### Data set of films with (100) faces with mean nearest-neighbour distance, surface energy and work function

Listed below are the mean nearest-neighbour distance, surface energy and work function of 10 films with (100) faces, as calculated with r2SCAN in the unnamed plane-wave code.

| crystal | crystal structure | film | mean nearest-neighbour distance (Å) | surface energy (J/m²) | work function (eV) |
|---|---|---|---|---|---|
| Ta2NbW5(100) | I4/mmm | 4.5 Å | 2.638 | 3.175 | 4.67 |
| LaCuAuGe2(100) | I-4m2 | 4.3 Å | 2.597 | 1.166 | 4.05 |
| Cu3SbTe4(100) | I-42m | 6.0 Å | 2.594 | 0.457 | 5.13 |
| PtRu3(100) | Imm2 | 8.1 Å | 2.576 | 3.102 | 4.77 |
| AlCu(100) | C2/m | 3.8 Å | 2.523 | 1.402 | 4.37 |
| Al6CuIrMo(100) | I4mm | 6.0 Å | 2.491 | 1.485 | 4.40 |
| Zn3Ru(100) | I4/mmm | 3.7 Å | 2.481 | 1.637 | 3.84 |
| LaCo2Ge2(100) | I4/mmm | 6.0 Å | 2.423 | 1.649 | 3.83 |
| Ni2SiGe(100) | P2_1 | 9.2 Å | 2.328 | 0.581 | 4.70 |
| Co2NiSi6(100) | I4/mmm | 3.8 Å | 2.270 | 1.740 | 4.81 |

Between work function and mean nearest-neighbour distance there is no evident trend across the listed crystals. The largest mean nearest-neighbour distance in the table belongs to Ta2NbW5(100), at 2.638 Å, and the smallest to Co2NiSi6(100), at 2.270 Å.